**Maximum atomic spin moment and gap between filled and empty levels across a set of point defects in crystals that contain yttrium**

Each row of the table is one of 10 point defects in crystals that contain yttrium, and the columns give the maximum atomic spin moment and gap between filled and empty levels. These values were obtained by calculation with mBJ in VASP. The structures used here were relaxed beforehand with PBEsol, another method.

```
crystal,crystal structure,defect,max. spin moment of an atom (μB),gap between filled and empty levels (eV)
YAlO3,R-3c,25% Cd,0.162,0.00
Y3AlO6,R3,"Zn-doped, cell of 40 atoms",0.173,0.00
YScInN3,Imm2,"Ba-doped, cell of 30 atoms",0.211,0.00
YSc2Al3N6,C2,"N interstitial, cell of 37 atoms",0.251,0.33
LaYNb2O8,C2,12.5% P,0.341,1.56
Y2TaNbO8,C2,"Nb interstitial, cell of 25 atoms",0.366,0.95
Y2AlGaO6,R3,"Hf-doped, cell of 40 atoms",0.370,2.11
YAl2InN4,P-42m,25% C,0.403,1.70
Y2Si2O7,P2_1/m,"Al-doped, cell of 44 atoms",0.416,0.15
La3YO6,Cm,8.33% N,0.554,2.30
```

Sort the rows by gap between filled and empty levels and the maximum atomic spin moment mostly climbs along with it, so a larger gap between filled and empty levels usually means a larger maximum atomic spin moment. LaYNb2O8 with 12.5% P and Al-doped Y2Si2O7 run against this tendency. LaYNb2O8 with 12.5% P has the larger gap between filled and empty levels of the two (1.56 eV and 0.15 eV), while its maximum atomic spin moment is smaller (0.341 μB and 0.416 μB).